Calculated values of the minimum direct gap, volume per atom, minimum optical phonon frequency and Debye temperature are reported for 15 crystals of four elements. VASP was used throughout, with PBE as the method.

```
crystal              minimum direct gap (eV)  volume per atom (Å³)  min. optical phonon at Γ (cm⁻¹)  elastic Debye temperature (K)
Nb2MnCoSb2 (R3m)                        0.30                 17.80                           129.26                         384.69
ScGaIn2O6 (P-6m2)                       1.81                 12.63                            75.45                         475.92
Al3GaSb2P2 (P-4m2)                      0.79                 25.09                            50.09                         349.38
Be2Cd2TeSe3 (Pmm2)                      0.84                 24.40                            42.49                         251.57
ScCuSO (Pmm2)                           0.48                 15.07                            86.79                         444.50
Al2GaInN4 (P-4m2)                       1.62                 12.13                           116.51                         615.26
MgZnIn4O8 (F-43m)                       1.48                 13.25                            79.44                         436.14
Ti3NiPt2Ge3 (I-4m2)                     0.78                 17.02                            86.62                         351.11
Mg2Zn2TeSe3 (Fmm2)                      1.53                 26.80                            63.74                         237.33
Pb4TeSeS2 (P2/m)                        0.35                 29.82                           −27.53                         200.37
Mg3TeSeS (P3m1)                         1.45                 27.84                            40.46                         247.89
CsLiWO4 (F-43m)                         4.46                 22.43                           −69.00                         205.44
Ti2SnPbO6 (P4mm)                        2.18                 14.07                            73.73                         332.19
KAgSnF6 (F-43m)                         1.67                 19.47                           −70.43                         187.46
Al5SbAs3P (Imm2)                        1.10                 24.20                            60.22                         376.81
```

On the whole, crystals with a higher minimum optical phonon frequency are found to have a higher Debye temperature. An exception is found for Nb2MnCoSb2 and ScGaIn2O6. The minimum optical phonon frequency of Nb2MnCoSb2 is higher (129.26 cm⁻¹ against 75.45 cm⁻¹), yet its Debye temperature is lower (384.69 K against 475.92 K). Another deviation is observed for Mg2Zn2TeSe3, whose minimum optical phonon frequency is higher than that of Al3GaSb2P2 (63.74 cm⁻¹ versus 50.09 cm⁻¹). Nevertheless, the Debye temperature obtained for Mg2Zn2TeSe3, 237.33 K, is lower than the 349.38 K found for Al3GaSb2P2. Negative entries in the phonon frequency table are to be read as imaginary frequencies. Where they occur, the structure is not stable in this form.